The maximum atomic spin moment and maximum gap near the Fermi level of point defects in crystals that contain sulfur

Using HSE06 in VASP, we obtain the maximum atomic spin moment and maximum gap near the Fermi level of 9 point defects in crystals that contain sulfur. The table below lists the results. A relaxation with PBEsol provides the crystal structures used here.

| crystal | crystal structure | defect | max. spin moment of an atom (μB) | max. gap near the Fermi level (eV) |
|---|---|---|---|---|
| MnS | R-3m | Se-doped, cell of 28 atoms | 4.387 | 2.559 |
| MgCo2S4 | spinel | I-doped, cell of 28 atoms | 0.490 | 0.447 |
| HfS2 | – | Hf vacancy, sheet, cell of 35 atoms | 0.363 | 1.058 |
| SnS2 | Fd-3m | As-doped, cell of 24 atoms | 0.292 | 0.336 |
| AlGaS3 | R-3 | 12.5% Si | 0.197 | 1.911 |
| MoTeS | – | Br-doped, sheet, cell of 36 atoms | 0.196 | 1.037 |
| GaS | – | Ge-doped, sheet, cell of 36 atoms | 0.191 | 2.045 |
| InS | – | 5.56% Ge, sheet | 0.135 | 1.890 |
| PtS2 | – | 25% Al, sheet | 0.107 | 1.952 |

The maximum atomic spin moment ranges from 0.107 μB for PtS2 with 25% Al to 4.387 μB for Se-doped MnS. Comparing the maximum gap near the Fermi level with the maximum atomic spin moment, we see no consistent pattern in this table.